**Log entry, sheets that contain hafnium: mean nearest-neighbour distance and band gap**

For this entry we calculated the mean nearest-neighbour distance and band gap of 16 sheets that contain hafnium, using PBEsol as implemented in CP2K.

```
crystal        mean nearest-neighbour distance (Å)  band gap (eV)
Hf2TiSe3S3                                    2.52            0.1
Hf2SeS3                                       2.55            0.7
ZrHfSnS6                                      2.55            0.6
HfWSeS3                                       2.46            0.0
HfSnSe2S2                                     2.60            0.0
Zr2Hf2Te4Se3S                                 2.70            0.0
HfTe2                                         2.88            0.0
ZrHfSe4                                       2.67            0.3
Hf2Ta2TeSe3S4                                 2.54            0.0
Hf2SnSe3S3                                    2.57            0.5
Zr2Hf2Te5Se3                                  2.76            0.0
HfTiSe2S2                                     2.50            0.0
Hf2Se3S                                       2.61            0.5
HfTaTe2S2                                     2.59            0.0
Hf2Ta2Te3SeS4                                 2.57            0.0
Zr2Hf2TeSe3S4                                 2.59            0.2
```

Of all the entries, HfTe2 has the largest mean nearest-neighbour distance, at 2.88 Å, and HfWSeS3 has the smallest, at 2.46 Å. As far as this table goes, the band gap and the mean nearest-neighbour distance are not related in any obvious way.